### Volume per atom, Young's modulus, Poisson's ratio and longitudinal speed of sound computed for a set of crystals that contain tellurium

The values of volume per atom, Young's modulus, Poisson's ratio and longitudinal speed of sound shown here for 12 crystals that contain tellurium were obtained from calculations with PET-OMat-S, run in UPET.

| crystal | volume per atom (Å³) | Young's modulus (GPa) | Poisson's ratio | longitudinal speed of sound (km/s) |
|---|---|---|---|---|
| Co5CuTe8 (F-43m) | 21.55 | 76.50 | 0.325 | 3.831 |
| CrTe (rock salt) | 23.50 | 68.27 | 0.309 | 3.859 |
| Cu2GeTeS2 (Imm2) | 21.33 | 78.19 | 0.295 | 4.520 |
| Pb4TeS3 (Pm-3m) | 29.39 | 61.60 | 0.282 | 3.263 |
| InTe (rock salt) | 31.15 | 49.64 | 0.326 | 3.349 |
| Hg3PbTe4 (Pm-3m) | 30.88 | 38.23 | 0.347 | 2.614 |
| Hg5TeSe4 (I-4m2) | 32.02 | 38.53 | 0.335 | 2.782 |
| Mg2BeCd2Te5 (R3m) | 32.83 | 36.46 | 0.335 | 3.435 |
| Cd2HgTe2Se (I-4m2) | 34.30 | 37.91 | 0.329 | 3.021 |
| Mg3Te2Se (C222) | 28.12 | 43.77 | 0.326 | 3.995 |
| CdHgTeSe (Pmm2) | 33.46 | 36.52 | 0.338 | 2.940 |
| LiVTe2 (R-3m) | 23.61 | 35.58 | 0.320 | 3.043 |

Among these crystals, Hg3PbTe4 has the highest Poisson's ratio, 0.347, and Pb4TeS3 has the lowest, 0.282. In most pairs of crystals, the one with the higher Poisson's ratio also has the larger volume per atom. The tendency does not hold for Co5CuTe8 and Pb4TeS3. Although the Poisson's ratio of Co5CuTe8 is higher (0.325 compared with 0.282), its volume per atom of 21.55 Å³ is smaller than the 29.39 Å³ of Pb4TeS3. The 4 crystals that contain mercury have a mean Poisson's ratio of 0.337, compared with 0.315 for the others.

Calculations of this kind do not show whether all of these crystals can be made, and some of them exist only on paper.